For 18 crystals that contain carbon I calculated the volume per atom and density of states near the Fermi level with PBEsol in SIESTA. The results are in the table that follows. I derived the mean atomic mass from each formula. It is not an output of the calculations. Some of these crystals exist only on paper, and calculations like these do not show which of them can be made.

```
crystal      structure  volume per atom (Å³)  mean atomic mass (u)  DOS within 0.2 eV of the Fermi level (states/eV per atom)
Ti2CN             R-3m                   9.7                 30.44                                                      0.321
TiNbCN             R3m                  10.3                 41.70                                                      0.334
TaNb2CN2         P-6m2                  10.9                 67.80                                                      0.408
ZnCr6GeC2       P4/mmm                  11.1                 47.40                                                      1.012
HfTa2NbC4          R3m                  11.3                 85.17                                                      0.292
Hf2Nb3C5          R-3m                  11.5                 69.58                                                      0.303
ZrNbCN             R3m                  11.5                 52.54                                                      0.325
NbV2C             Cmcm                  11.7                 51.70                                                      0.517
MoSiC2           P-4m2                  11.8                 37.01                                                      0.668
Ta2NbC3          P-62m                  11.9                 81.81                                                      0.593
Mo3C2         P6_3/mmc                  12.0                 62.37                                                      0.581
TiWC              P3m1                  12.3                 81.24                                                      0.341
Zr3Hf2C5          R-3m                  12.6                 69.07                                                      0.149
WC         zinc blende                  12.7                 97.93                                                      0.492
Ti2GaC        P6_3/mmc                  13.4                 44.37                                                      0.330
Na2InBC2         P-6m2                  14.9                 32.61                                                      0.217
Zr3C2         P6_3/mmc                  15.5                 59.54                                                      0.240
PbC               R-3m                  21.2                109.61                                                      0.334
```

Comparing density of states near the Fermi level with volume per atom across these crystals gives no recognisable trend.